## Results for crystals of space group Fd-3m: density and mean nearest-neighbour distance

The table lists density and mean nearest-neighbour distance for 15 crystals of space group Fd-3m. We compute all values with SevenNet-0+D3(BJ) in SevenNet.

\begin{tabular}{lrr}
\hline
crystal & density (g/cm³) & mean nearest-neighbour distance (Å) \\
\hline
BaSrF4 & 4.494 & 2.5822 \\
RbGaO2 & 4.198 & 2.2341 \\
La2Zr2O7 & 5.991 & 2.1790 \\
Y2Zr2O7 & 5.354 & 2.1480 \\
RbAlO2 & 3.662 & 2.1448 \\
Zr3N4 & 5.718 & 2.1353 \\
AgNbO3 & 5.731 & 2.1248 \\
TaAgO3 & 7.853 & 2.1145 \\
VAgO3 & 5.594 & 2.0097 \\
In2Ge2O7 & 6.827 & 1.9642 \\
Ge3N4 & 6.454 & 1.9319 \\
AgPO3 & 6.151 & 1.8778 \\
In2Si2O7 & 6.178 & 1.8760 \\
TiO2 & 1.799 & 1.8157 \\
Si3N4 & 4.008 & 1.8058 \\
\hline
\end{tabular}

Among these crystals, TaAgO3 shows the highest density (7.853 g/cm³), while TiO2 shows the lowest (1.799 g/cm³). In this table the density and the mean nearest-neighbour distance show no clear relation. Averaged over the 4 crystals that contain silver, the density is 6.332 g/cm³, against 4.971 g/cm³ for the rest.